The lattice parameter a, band gap and lattice parameter b given here for 10 crystals of space group Pm that contain phosphorus are computed values. They come from LDA calculations carried out with GPAW 26.7.0.

| crystal | a (Å) | band gap (eV) | b (Å) |
|---|---|---|---|
| GaIn3SbAs2P | 5.972 | 0.00 | 4.21 |
| In4SbAs2P | 6.057 | 0.00 | 4.29 |
| Al3SbAs3P | 6.793 | 0.00 | 3.93 |
| Ga2Sb2As3P | 5.298 | 0.61 | 3.88 |
| Al4SbAs2P | 5.685 | 0.64 | 4.03 |
| AlGa3As2P2 | 6.425 | 0.98 | 3.90 |
| Al3InAs3P | 6.579 | 1.01 | 4.00 |
| Al3GaAs3P | 6.479 | 1.14 | 3.94 |
| Al3GaAs2P2 | 6.421 | 1.40 | 3.90 |
| Al3InP4 | 6.412 | 1.42 | 3.90 |

Of all crystals listed, Al3SbAs3P has the largest lattice parameter a (6.793 Å). Ga2Sb2As3P has the smallest lattice parameter a (5.298 Å). Lattice parameter a and band gap show no clear relation in this table. 7 crystals in the table contain aluminium. Their mean lattice parameter a is 6.399 Å. The remaining crystals average 5.776 Å.